**Results for crystals that contain cadmium: volume per atom, shear modulus and elastic constant C12**

We calculated the volume per atom, shear modulus and elastic constant C12 of 14 crystals that contain cadmium with r2SCAN, using the unnamed code, and collected the results in this table.

| crystal | structure | volume per atom (Å³) | shear modulus (GPa) | C12 (GPa) |
|---|---|---|---|---|
| CdSnO3 | R32 | 12.89 | 54 | 156 |
| ZrCdO3 | R3c | 12.99 | 72 | 157 |
| CdO | wurtzite | 16.25 | 15 | 111 |
| CdO | P6_3mc | 16.31 | 16 | 106 |
| YCd4AsO4 | P4/mmm | 16.84 | 38 | 93 |
| YCd4BiO4 | P4/mmm | 18.34 | 29 | 87 |
| Cd2SeO | P-4m2 | 21.25 | 16 | 75 |
| Mg2Cd3S5 | I-4m2 | 24.26 | 19 | 36 |
| Li2CdSiSe4 | I-4 | 24.31 | 16 | 24 |
| BeCd5Se3S3 | P3m1 | 25.13 | 17 | 45 |
| CdHgS2 | P-4m2 | 25.71 | 16 | 38 |
| In2Cd | antifluorite | 27.04 | 6 | 38 |
| Zn5CdTe6 | P3m1 | 29.64 | 22 | 35 |
| Al2CdTe4 | P-42m | 32.91 | 17 | 35 |

The elastic constant C12 and the volume per atom mostly move in opposite directions, so a higher elastic constant C12 usually means a smaller volume per atom. In2Cd doesn't follow this tendency: its elastic constant C12 is higher than that of Li2CdSiSe4 (38 GPa against 24 GPa), yet its volume per atom is larger (27.04 Å³ against 24.31 Å³). On average, the volume per atom is 16.41 Å³ for the 7 crystals that contain oxygen and 27.00 Å³ for the rest. Al2CdTe4 comes out on top for volume per atom with 32.91 Å³, while CdSnO3 sits at the bottom with 12.89 Å³.